This entry collects 9 carbon-doped crystals that contain silicon. For each one I list the change in volume per atom and gap between filled and empty levels, calculated in VASP 6.6.1 at the r2SCAN level.

```
crystal,crystal structure,defect,change in volume (%),gap between filled and empty levels (eV)
SiO2,P4_12_12,"C-doped, cell of 48 atoms",-6.032,6.312
Si3N4,I-43d,"C-doped, cell of 28 atoms",1.241,1.687
Mg2SiGeN4,Pc,"C-doped, cell of 32 atoms",1.199,1.400
SiGe,zinc blende,"C-doped, cell of 32 atoms",-3.168,0.526
Si5Ge3,Pm,"C-doped, cell of 32 atoms",-4.070,0.429
Si,R-3,"C-doped, cell of 32 atoms",-3.552,0.000
Si3Ge3N8,R-3m,"C-doped, cell of 28 atoms",1.084,0.000
SiB3,Imma,"C-doped, cell of 32 atoms",-0.942,0.000
Si5GeN8,R-3m,"C-doped, cell of 28 atoms",1.164,0.000
```

The change in volume per atom does not follow the gap between filled and empty levels in any obvious way here.